Crystals of two elements and their band gaps

For this table we took 6 crystals of two elements and ran mBJ calculations in VASP to get their band gaps. We did not relax the structures in these runs. That had been done beforehand with PBEsol. The mean atomic mass was simply worked out from each formula and was not part of the calculated results.

| crystal | mean atomic mass (u) | band gap (eV) |
|---|---|---|
| SbAs (R3m) | 98.3 | 0.00 |
| CdSe2 (Pa-3) | 90.1 | 1.54 |
| Rb2S (P6_3/mmc) | 67.7 | 4.02 |
| InF3 (R-3c) | 43.0 | 7.85 |
| Mg2Si (antifluorite) | 25.6 | 0.58 |
| CO2 (P4_12_12) | 14.7 | 8.87 |

On the whole, mean atomic mass and band gap pulled in opposite directions here. Where the mean atomic mass was higher, the band gap was mostly smaller. One exception was Rb2S against Mg2Si. Rb2S had the higher mean atomic mass (67.7 u against 25.6 u), yet its band gap was larger, 4.02 eV against 0.58 eV.